This report covers 7 crystals with the spinel structure that contain selenium. Their Debye temperature and lattice parameter a were obtained from PET-OMat-S calculations carried out in UPET 0.3.1 and are given in the following table.

```
crystal   elastic Debye temperature (K)   a (Å)
Cr2CdSe4                         244.58  10.865
Sc2FeSe4                         216.15  11.032
Y2CdSe4                          206.44  11.805
In2CdSe4                         176.43  11.582
ZnFe2Se4                         270.14  10.236
Al2CdSe4                         267.69  10.967
Cr2NiSe4                         219.83  10.296
```

- The table shows a tendency for the lattice parameter a to decrease as the Debye temperature increases, though not without exceptions.
- Al2CdSe4 and Cr2NiSe4 form an exception: the higher Debye temperature belongs to Al2CdSe4 (267.69 K, compared with 219.83 K), whereas its lattice parameter a (10.967 Å) is larger than that of Cr2NiSe4 (10.296 Å).
- For the 4 entries that contain cadmium, the mean lattice parameter a amounts to 11.305 Å, as against 10.521 Å for the remainder.